# Crystals that contain zirconium, computed effective electron masses

Calculations with optB88-vdW in VASP were carried out for 10 crystals that contain zirconium. The table gives the resulting effective electron masses. Structural relaxation was carried out separately, with PBE, before the present calculations. The mean atomic mass is derived from the formula alone and does not come from the calculations.

| crystal | structure | mean atomic mass (u) | electron mass (mₑ) |
|---|---|---|---|
| Zr3Si3N8 | P-6 | 33.57 | 0.47 |
| ZrSiC2 | P6_3mc | 35.83 | 0.50 |
| SrCaZr2O6 | P4/mmm | 40.61 | 0.52 |
| LiZr2BiO6 | P4/mmm | 49.44 | 0.46 |
| Ba2ZrTiO6 | P4/mmm | 50.97 | 0.66 |
| NaZr2BiO6 | P4/mmm | 51.04 | 0.43 |
| CsZr2BiO6 | P4/mmm | 62.03 | 0.39 |
| Ba4ZrHfSn2O12 | I4/mmm | 62.42 | 0.30 |
| ZrHf3O8 | P-4m2 | 62.89 | 0.74 |
| ZrSnPb2O6 | Pmm2 | 72.03 | 0.47 |

ZrHf3O8 shows the largest effective electron mass, 0.74 mₑ, whereas Ba4ZrHfSn2O12 shows the smallest, 0.30 mₑ. No clear relation between the mean atomic mass and the effective electron mass is apparent in this table.